Volume per atom and density for a set of crystals of space group Pmm2

The table lists the volume per atom and density of 8 crystals of space group Pmm2, calculated with rev-vdW-DF2 in VASP. No calculation is needed for the mean atomic mass: the formula gives it.

```
crystal,volume per atom (Å³),mean atomic mass (u),density (g/cm³)
AlB7Sb8,23.91,67.30,4.674
MoSn3Se8,24.34,90.32,6.163
NbSn2SbO6,15.96,54.81,5.702
Mn2SeI2O,24.65,76.44,5.150
CrWSn2S8,20.08,60.81,5.029
SnPbO2,19.18,89.48,7.745
Cd4Se3S,24.39,89.83,6.115
GaBSbN,17.05,54.08,5.267
```

- Crystals with a higher mean atomic mass mostly have a larger volume per atom as well.
- The trend fails for MoSn3Se8 against Mn2SeI2O. With the higher mean atomic mass (90.32 u against 76.44 u), MoSn3Se8 has the smaller volume per atom (24.34 Å³ against 24.65 Å³).
- Averaged over the 3 crystals that contain selenium, the volume per atom is 24.46 Å³, against 19.24 Å³ for the remainder.